Minimum direct gap and effective electron mass of crystals that contain silver

Ran 7 crystals that contain silver in SIESTA with PBE. The table lists the resulting minimum direct gap and effective electron mass. Before these runs, all structures were relaxed with r2SCAN. The mean atomic mass column comes from the formula, not from the calculations.

| crystal | structure | mean atomic mass (u) | minimum direct gap (eV) | electron mass (mₑ) |
|---|---|---|---|---|
| NaAg7O4 | R-3m | 70.17 | 0.64 | 2.5 |
| AgHgAsTe3 | Cc | 127.70 | 0.96 | 0.3 |
| AgBr | Cmcm | 93.89 | 1.61 | 0.2 |
| AgHgAsS3 | Cc | 79.93 | 1.40 | 0.6 |
| Ag3PS3 | R3c | 64.39 | 1.75 | 0.5 |
| LiAg7O4 | R-3m | 68.84 | 0.45 | 1.3 |
| La2Ag2Si3O10 | I4/mmm | 43.40 | 1.54 | 0.6 |

NaAg7O4 has the largest effective electron mass in the table, 2.5 mₑ. AgBr has the smallest, 0.2 mₑ. Crystals with a larger effective electron mass mostly have a smaller minimum direct gap. Not without exceptions. La2Ag2Si3O10 is an exception with respect to AgHgAsTe3. Its effective electron mass is larger (0.6 mₑ against 0.3 mₑ), but its minimum direct gap is larger (1.54 eV against 0.96 eV). The 3 crystals that contain oxygen average 1.5 mₑ in effective electron mass. The others average 0.4 mₑ.